# Values of density, volume per atom and elastic constant C11 for crystals of two elements

The table lists density, volume per atom and elastic constant C11 for 18 crystals of two elements. All values were calculated with PET-OMat-S in UPET.

| crystal | density (g/cm³) | volume per atom (Å³) | C11 (GPa) |
|---|---|---|---|
| TlI (rock salt) | 6.095 | 45.13 | 32 |
| Li3In (Fm-3m) | 3.086 | 18.25 | 33 |
| CaAg (CsCl type) | 4.769 | 25.75 | 50 |
| SrHg (CsCl type) | 7.408 | 32.30 | 54 |
| Li4Pt (Im-3m) | 3.772 | 19.62 | 55 |
| B2Te5 (I4/m) | 5.448 | 28.72 | 55 |
| LiBi (P4/mmm) | 7.399 | 24.23 | 70 |
| Ge4Sn (I-4m2) | 5.154 | 26.37 | 99 |
| Pt2Bi3 (P6_3/mmc) | 13.228 | 25.54 | 114 |
| Si3Sn (P3m1) | 3.521 | 23.93 | 123 |
| ScS (NiAs type) | 3.514 | 18.19 | 135 |
| ZrSe2 (fluorite) | 5.743 | 24.01 | 170 |
| Fe3Ge (Cu3Au type) | 8.314 | 11.99 | 194 |
| Co3Cu (P-3m1) | 9.025 | 11.05 | 284 |
| TaCo2 (cubic Laves) | 13.095 | 12.63 | 342 |
| Co3Mo (Cu3Au type) | 9.860 | 11.48 | 347 |
| CoMo3 (P4/mmm) | 9.827 | 14.65 | 348 |
| Ta5C6 (P6_3/mcm) | 12.323 | 11.97 | 471 |

The elastic constant C11 and the volume per atom tend to move in opposite directions in this table. The tendency fails for Ge4Sn and Li3In. The elastic constant C11 is 99 GPa for Ge4Sn and 33 GPa for Li3In. The volume per atom is 26.37 Å³ for Ge4Sn and 18.25 Å³ for Li3In, so that of Ge4Sn is larger. Split the table by whether the crystals contain cobalt. The 4 that do have a mean elastic constant C11 of 330 GPa. The others have a mean of 118 GPa.